**Films with (001) faces that contain nitrogen: calculated band gap, surface energy and ionisation energy**

The following table reports calculated band gap, surface energy and ionisation energy for 12 films with (001) faces that contain nitrogen, obtained with PBE in Quantum ESPRESSO 7.5.

```
crystal       crystal structure    film  band gap (eV)  surface energy (J/m²)  ionisation energy (eV)
Ta3N5(001)                 Cmcm   5.2 Å            0.8                    1.8                   5.262
Sc5PN4(001)                I4/m   4.8 Å            0.6                    0.6                   4.244
ScN(001)              rock salt   4.5 Å            0.5                    1.2                   3.364
LuN(001)              rock salt  11.8 Å            0.2                    1.2                   3.307
Sc2AlN3(001)             I4/mmm  19.6 Å            0.2                    0.9                   3.121
Sc4InN5(001)               I4/m   4.5 Å            1.5                    1.0                   3.902
MgTiN2(001)                Pnma   7.1 Å            1.6                    1.3                   4.365
TaNO(001)                P2_1/c   5.2 Å            1.9                    1.3                   6.409
Sc2InN3(001)               Immm  19.4 Å            0.6                    2.5                   3.748
Nb3N5(001)                 Cmcm  10.3 Å            0.9                    1.3                   4.777
YN(001)               rock salt  14.7 Å            0.2                    1.0                   3.214
YSc4N5(001)                I4/m   9.2 Å            0.2                    1.0                   3.397
```

For the majority of entries, a crystal whose ionisation energy is higher than that of another also has a larger band gap. Comparing Ta3N5(001) and Sc4InN5(001) shows a deviation from this behaviour, since Ta3N5(001) combines a higher ionisation energy (5.262 eV against 3.902 eV) with a band gap that is smaller (0.8 eV against 1.5 eV). Among the crystals considered, TaNO(001) has the highest ionisation energy (6.409 eV), whereas Sc2AlN3(001) has the lowest ionisation energy (3.121 eV).